Calculations with MACE-MPA-0 in MACE 0.3.16 were performed for 9 mercury-doped crystals, and the resulting change in volume per atom and distance to the site's neighbours are collected in the table below.

| crystal | crystal structure | defect | change in volume (%) | mean distance to neighbours (Å) |
|---|---|---|---|---|
| CdCu2GeSe4 | I-42m | Hg-doped, cell of 32 atoms | 2.760 | 2.70 |
| Li3TlTe3 | Pm-3m | Hg-doped, cell of 28 atoms | -1.375 | 2.97 |
| LaIn5Rh | P4/mmm | Hg-doped, cell of 28 atoms | -0.171 | 3.34 |
| LiGaSeS | Pmn2_1 | Hg-doped, cell of 32 atoms | 2.095 | 2.65 |
| B6P5N | Cm | Hg-doped, cell of 48 atoms | 2.634 | 2.17 |
| InFe2Co4Sb | R-3m | Hg-doped, cell of 32 atoms | 0.230 | 2.77 |
| LaInCu2O4 | C2/m | Hg-doped, cell of 32 atoms | 2.151 | 2.59 |
| MgTe | wurtzite | Hg-doped, cell of 36 atoms | 0.710 | 2.89 |
| Al2GaP2N | P3m1 | Hg-doped, cell of 24 atoms | 2.165 | 2.47 |

The change in volume per atom ranges from -1.375 % for Hg-doped Li3TlTe3 to 2.760 % for Hg-doped CdCu2GeSe4. A larger distance to the site's neighbours tends to go with a smaller change in volume per atom in this table. An exception is found in Hg-doped CdCu2GeSe4 and Hg-doped LaInCu2O4: Hg-doped CdCu2GeSe4 has the larger distance to the site's neighbours of the two (2.70 Å against 2.59 Å), yet its change in volume per atom is larger than that of Hg-doped LaInCu2O4 (2.760 % against 2.151 %).